This entry collects the density and mean nearest-neighbour distance of 15 crystals of space group P3m1. The values are results of CHGNet 0.3.0+D3(BJ) calculations performed with the chgnet package. It should be understood that the mean atomic mass follows from the formula and is not a calculated result.

| crystal | density (g/cm³) | mean nearest-neighbour distance (Å) | mean atomic mass (u) |
|---|---|---|---|
| LiScS2 | 2.4 | 2.393 | 29.0 |
| MgZnSeS | 3.7 | 2.382 | 50.2 |
| Mg3Te2Se | 3.7 | 2.659 | 67.8 |
| SiSeS | 4.0 | 2.353 | 46.4 |
| YGaSe3 | 4.9 | 2.543 | 79.1 |
| GeSeS | 5.0 | 2.466 | 61.2 |
| In2AsP | 5.2 | 2.566 | 83.9 |
| SnSeS | 5.4 | 2.644 | 76.6 |
| ZnCdSe2 | 5.5 | 2.496 | 83.9 |
| ZrSnSe3S | 5.6 | 2.660 | 79.8 |
| LaYO3 | 6.1 | 2.344 | 55.2 |
| GaIn2N3 | 6.6 | 2.053 | 56.9 |
| W2Mo2Se3S5 | 7.2 | 2.454 | 79.7 |
| WMoSe3S | 7.9 | 2.494 | 91.5 |
| W2Se3S | 9.1 | 2.499 | 106.1 |

Of the crystals in the table, W2Se3S has the highest density, at 9.1 g/cm³, and LiScS2 the lowest, at 2.4 g/cm³. Taken as a whole, the table shows a higher mean atomic mass for crystals whose density is higher. Compare LaYO3 and YGaSe3: the density is higher for LaYO3 (6.1 g/cm³ against 4.9 g/cm³), whereas the mean atomic mass of LaYO3 is lower (55.2 u against 79.1 u). This does not follow the tendency. The lower density of YGaSe3 compared with LaYO3 follows from its volume per atom. At 26.64 Å³ against 14.95 Å³, this outweighs the heavier atoms of YGaSe3. A mean density of 8.1 g/cm³ is found for the 3 crystals that contain tungsten, and one of 4.8 g/cm³ for all other crystals in the table. The density increases at every step of the series SiSeS 4.0 g/cm³, GeSeS 5.0 g/cm³, SnSeS 5.4 g/cm³, in which a single element is replaced by the next one down its group.